# Computed distance to the site's neighbours and density of states near the Fermi level for a set of point defects in crystals that contain zirconium

The table below lists the distance to the site's neighbours and density of states near the Fermi level of 12 point defects in crystals that contain zirconium, calculated with PBEsol in Quantum ESPRESSO 7.5.

| crystal | crystal structure | defect | mean distance to neighbours (Å) | DOS within 0.4 eV of the Fermi level (states/eV per atom) |
|---|---|---|---|---|
| ZrTi3Nb2N6 | P4/mmm | 16.7% C | 2.15 | 0.38 |
| ZrHfTiN3 | Imm2 | C-doped, cell of 30 atoms | 2.20 | 0.37 |
| ZrN | rock salt | 6.25% V | 2.22 | 0.34 |
| ZrTi3N4 | Cmmm | 6.25% O | 2.24 | 0.40 |
| Zr2Al4C5 | R-3m | 8.33% Cd | 2.26 | 0.19 |
| Zr2TiN3 | Immm | 16.7% O | 2.31 | 0.40 |
| Zr2NbN3 | P-3m1 | O-doped, cell of 24 atoms | 2.33 | 0.36 |
| Zr2NbCN2 | Imm2 | 10% O | 2.34 | 0.35 |
| Zr4TiN5 | R-3m | 6.67% S | 2.47 | 0.36 |
| Zr2CN | P-6m2 | S-doped, cell of 32 atoms | 2.56 | 0.26 |
| ZrMo2 | cubic Laves | 6.25% Nb | 2.69 | 0.65 |
| Zr2InC | P6_3/mmc | 25% Mg, −3% biaxial strain in the (0001) plane | 3.27 | 0.49 |

A comparison of the density of states near the Fermi level with the distance to the site's neighbours reveals no clear trend for the crystals listed. The density of states near the Fermi level is highest for ZrMo2 with 6.25% Nb (0.65 states/eV per atom) and lowest for Zr2Al4C5 with 8.33% Cd (0.19 states/eV per atom).